For 9 crystals of four elements, the table gives the band gap, effective hole mass and effective electron mass. These are calculated values, obtained with revTPSS in VASP. The crystal structures used here had been relaxed beforehand with r2SCAN. Unlike the other columns, the mean atomic mass needs no calculation of this kind, since the formula alone fixes it.

| crystal | structure | band gap (eV) | mean atomic mass (u) | hole mass (mₑ) | electron mass (mₑ) |
|---|---|---|---|---|---|
| ZnCuSn4O10 | Amm2 | 0.506 | 48 | 3.50 | 0.23 |
| Si2GePbO8 | P3 | 2.123 | 39 | 3.02 | 0.84 |
| Si2GeSnO8 | P3 | 3.723 | 31 | 2.52 | 0.65 |
| ZrSi2GeO8 | I-42m | 3.579 | 29 | 1.95 | 0.35 |
| NaLaSi2O6 | P4/mmm | 3.386 | 31 | 1.13 | 0.36 |
| ZnIn4CdS8 | F-43m | 1.363 | 64 | 0.95 | 0.13 |
| Rb2Au2I3Cl3 | P1 | 0.388 | 105 | 0.20 | 0.15 |
| CsSnICl2 | P4/mmm | 0.479 | 90 | 0.07 | 0.09 |
| CsSnI2Cl | P4/mmm | 0.444 | 108 | 0.05 | 0.09 |

The effective hole mass ranges from 0.05 mₑ for CsSnI2Cl up to 3.50 mₑ for ZnCuSn4O10. As a rule of thumb, a larger effective electron mass goes with a larger effective hole mass in this table, with some exceptions.

One exception: Si2GeSnO8 has a larger effective electron mass than ZnCuSn4O10 (0.65 mₑ against 0.23 mₑ), while its effective hole mass is smaller (2.52 mₑ against 3.50 mₑ). The 5 crystals that contain oxygen have a mean effective hole mass of 2.42 mₑ, the others one of 0.32 mₑ.